Here, 10 crystals of space group Immm that contain oxygen are listed with their formation energy, lattice parameter b and mean nearest-neighbour distance. Each value was computed with r2SCAN+D3(BJ)-ATM in the unnamed plane-wave code.

| crystal | formation energy (eV/atom) | b (Å) | mean nearest-neighbour distance (Å) |
|---|---|---|---|
| Zr4HfO10 | -3.734 | 5.07 | 2.19 |
| Zr4TiO10 | -3.576 | 5.03 | 2.15 |
| Zr4NbO10 | -3.478 | 5.05 | 2.18 |
| Hf3WO8 | -3.209 | 6.76 | 2.04 |
| Zr4GeO10 | -3.156 | 5.02 | 2.14 |
| Ti3WO8 | -2.999 | 6.52 | 1.96 |
| Si3SnO8 | -2.545 | 6.03 | 1.80 |
| WSi3O8 | -2.502 | 5.94 | 1.79 |
| Ru3WO8 | -1.484 | 6.57 | 1.92 |
| Ir3WO8 | -1.268 | 6.38 | 1.96 |

Most crystals with a higher formation energy show a smaller mean nearest-neighbour distance. This does not have to hold for every pair. The trend does not hold for Ir3WO8 and Si3SnO8. Ir3WO8 has a formation energy of -1.268 eV/atom, while Si3SnO8 has -2.545 eV/atom. However, Ir3WO8 has a mean nearest-neighbour distance of 1.96 Å, which is larger than the 1.80 Å of Si3SnO8.